# Crystals with the rock-salt structure and their density of states near the Fermi level and lattice parameter a

The table lists the density of states near the Fermi level and lattice parameter a of 9 crystals with the rock-salt structure, as calculated with LDA in the unnamed plane-wave code.

| crystal | DOS within 0.2 eV of the Fermi level (states/eV per atom) | a (Å) |
|---|---|---|
| PaC | 0.8 | 5.0015 |
| ScC | 0.7 | 4.5909 |
| ThS | 0.6 | 5.6284 |
| NbN | 0.5 | 4.3558 |
| CdTe | 0.4 | 5.9310 |
| InTe | 0.4 | 6.0980 |
| HfC | 0.1 | 4.5724 |
| YP | 0.1 | 5.5593 |
| ScN | 0.0 | 4.4273 |

The lattice parameter a ranges from 4.3558 Å for NbN to 6.0980 Å for InTe. No clear relation between the density of states near the Fermi level and the lattice parameter a is apparent in this table.